Listed here are 10 crystals of space group F-43m together with their elastic constant C11, Young's modulus, density and elastic constant C12. The calculations used PBEsol as implemented in GPAW 26.7.0.

\begin{tabular}{lrrrr}
\hline
crystal & C11 (GPa) & Young's modulus (GPa) & density (g/cm³) & C12 (GPa) \\
\hline
Na2GaIn & 40.0 & 35.7 & 4.327 & 22.03 \\
TiInFeCo & 305.7 & 247.6 & 8.639 & 136.10 \\
ZrInFeCo & 288.4 & 237.2 & 9.066 & 120.12 \\
Li2AlRh & 114.6 & 102.3 & 4.497 & 71.88 \\
CsRbMnH6 & 22.6 & 16.2 & 2.888 & 9.68 \\
Li2InCu & 71.3 & 72.2 & 5.234 & 45.53 \\
TiAlIrRu & 438.4 & 356.0 & 11.093 & 150.48 \\
Li2InCd & 55.9 & 62.4 & 5.449 & 36.68 \\
NiCuAgSn & 149.8 & 85.0 & 9.901 & 135.78 \\
LiCdPtSn & 115.2 & 82.8 & 10.474 & 92.72 \\
\hline
\end{tabular}

Crystals with a higher density mostly have a higher elastic constant C12 as well. LiCdPtSn and TiInFeCo go against this: LiCdPtSn has the higher density of the two (10.474 g/cm³ against 8.639 g/cm³), yet its elastic constant C12 is lower, 92.72 GPa against 136.10 GPa. Of all entries, TiAlIrRu has the highest density (11.093 g/cm³) and CsRbMnH6 the lowest (2.888 g/cm³).